**Table of degree of spin polarisation near the Fermi level and net spin moment per atom for crystals of space group Amm2**

For 6 crystals of space group Amm2, we report the degree of spin polarisation near the Fermi level and net spin moment per atom as obtained from calculations with WC, run in GPAW 26.7.0. The crystal structures used here had already been relaxed with PBEsol before these calculations were run. The mean atomic mass is included for reference and comes from the formula, not from the calculations.

| crystal | mean atomic mass (u) | degree of spin polarisation (%) | net moment per atom (μB) |
|---|---|---|---|
| Co3Au3Sn2 | 126 | 62.56 | 0.519 |
| Co5AuSn2 | 91 | 58.02 | 0.594 |
| Co3PtRu2Si3 | 73 | 47.95 | 0.454 |
| V3Mn3Sn2 | 69 | 25.04 | 0.352 |
| VPb2SbO6 | 68 | 83.37 | 0.143 |
| FeNiB2 | 34 | 6.59 | 0.235 |

The net spin moment per atom is largest for Co5AuSn2, with 0.594 μB, and smallest for VPb2SbO6, with 0.143 μB. Across the table, crystals with a higher mean atomic mass tend to have a larger net spin moment per atom as well, although the trend is not strict. An example that runs the other way is Co3Au3Sn2, whose mean atomic mass of 126 u is higher than the 91 u of Co5AuSn2, while its net spin moment per atom, 0.519 μB, is smaller than the 0.594 μB found for Co5AuSn2. With mean atomic masses of 69 u and 68 u, V3Mn3Sn2 and VPb2SbO6 are almost alike in this respect, yet their net spin moments per atom differ clearly, at 0.352 μB and 0.143 μB. Taken together, the 3 crystals in the table that contain cobalt reach a mean net spin moment per atom of 0.522 μB, while the others average 0.243 μB.